This table gathers calculated values of the formation energy, density of states near the Fermi level and Fermi velocity for 6 crystals of space group P3m1 that contain nitrogen. All of them come from PBEsol calculations run in Quantum ESPRESSO.

\begin{tabular}{lrrr}
\hline
crystal & formation energy (eV/atom) & DOS within 0.2 eV of the Fermi level (states/eV per atom) & mean Fermi velocity (×10⁵ m/s) \\
\hline
Ni2BrN & 0.1711 & 1.0 & 2.3 \\
In2SbN & 0.2801 & 0.4 & 4.5 \\
TiMoN & -1.0044 & 0.4 & 5.0 \\
HgSnN2 & 0.5994 & 0.3 & 1.7 \\
AlWCN & -0.2533 & 0.2 & 4.0 \\
ZrNbCN & -1.1818 & 0.2 & 4.9 \\
\hline
\end{tabular}

Looking at the formation energy column, HgSnN2 stands at the top with 0.5994 eV/atom, whereas ZrNbCN, at −1.1818 eV/atom, has the lowest formation energy of the table. As a broad tendency, the crystals with a higher Fermi velocity are the ones with a lower formation energy, though not in every case. A counterexample appears with In2SbN and Ni2BrN: with 4.5 ×10⁵ m/s against 2.3 ×10⁵ m/s, In2SbN has the higher Fermi velocity, and still its formation energy is higher, at 0.2801 eV/atom compared with 0.1711 eV/atom.